For 15 films that contain tungsten I ran r2SCAN calculations in the unnamed plane-wave code. The table shows the resulting density of states near the Fermi level, work function and mean nearest-neighbour distance.

```
crystal,crystal structure,film,DOS within 0.2 eV of the Fermi level (states/eV per atom),work function (eV),mean nearest-neighbour distance (Å)
W3PC2(11-20),–,"9 Å, P at the surface",0.52,5.11,2.10
VW3(010),Cmmm,8.9 Å,0.77,4.84,2.64
Ta10CuRuW8(110),–,"9 Å, Cu at the surface",0.73,4.83,2.70
WMo(010),Pmm2,20.0 Å,0.60,4.72,2.70
NbW2Mo(001),–,"9 Å, Nb at the surface",0.66,4.69,2.68
W2MoSi6(100),C2/m,11.7 Å,0.28,4.52,2.54
NbWMo2(010),Cmm2,4.5 Å,0.92,4.51,2.56
ScWO4(010),Cmmm,6.9 Å,0.56,4.46,1.97
WMoN(110),Imma,7.5 Å,0.54,4.30,2.02
TiWPC(11-20),R3m,9.4 Å,0.46,4.24,2.16
TaW(100),Cmmm,11.1 Å,1.02,4.00,2.70
TaNbVWO8(100),Imm2,10.0 Å,0.44,3.97,1.91
Ta3WMo2(101),P4/mmm,6.1 Å,0.78,3.85,2.65
TiWO4(100),Pmma,5.9 Å,0.17,3.84,1.86
YWO4(010),Cmmm,13.8 Å,0.48,3.81,2.00
```

In general, the mean nearest-neighbour distance and the density of states near the Fermi level go up together here. Where the mean nearest-neighbour distance is larger, the density of states near the Fermi level tends to be higher too. I'd point to WMo(010) and NbWMo2(010) as one exception. The mean nearest-neighbour distance is 2.70 Å for WMo(010) and 2.56 Å for NbWMo2(010), while the density of states near the Fermi level is 0.60 states/eV per atom for WMo(010) and 0.92 states/eV per atom for NbWMo2(010), so the density of states near the Fermi level of WMo(010) is lower despite its larger mean nearest-neighbour distance. I find almost equal mean nearest-neighbour distance values for NbW2Mo(001) and TaW(100), 2.68 Å and 2.70 Å, but a clear gap in the density of states near the Fermi level, 0.66 states/eV per atom against 1.02 states/eV per atom.